This file covers 13 crystals of space group I4/mmm. Their elastic constant C11, elastic constant C44 and volume per atom are results of calculations with PBEsol in the unnamed code, not measured values.

```
crystal,C11 (GPa),C44 (GPa),volume per atom (Å³)
Al4Co2CuRu,319.8,131,12.147
CoCu2,315.4,107,11.026
Al3Sb,65.5,4,19.349
Ti3C2N,544.8,199,9.680
VCd3,84.8,28,19.097
Ti2TaW5,356.5,63,15.772
InCuAu2,154.9,40,16.584
Ru2Ge3,197.6,72,14.295
Ti2GaCu,185.3,110,14.435
Al3Fe2,277.4,142,12.089
TaNb2,279.9,36,17.557
FeCo4Ni4,412.8,162,10.484
HfTi2C3,498.7,167,10.749
```

Ti3C2N shows the highest elastic constant C44 in the set, 199 GPa, while Al3Sb shows the lowest, 4 GPa. As a tendency, the volume per atom is smaller for crystals whose elastic constant C44 is higher. The tendency does not hold for Al4Co2CuRu and CoCu2. Although the elastic constant C44 of Al4Co2CuRu is higher (131 GPa compared with 107 GPa), its volume per atom, 12.147 Å³, is larger than that of CoCu2, 11.026 Å³.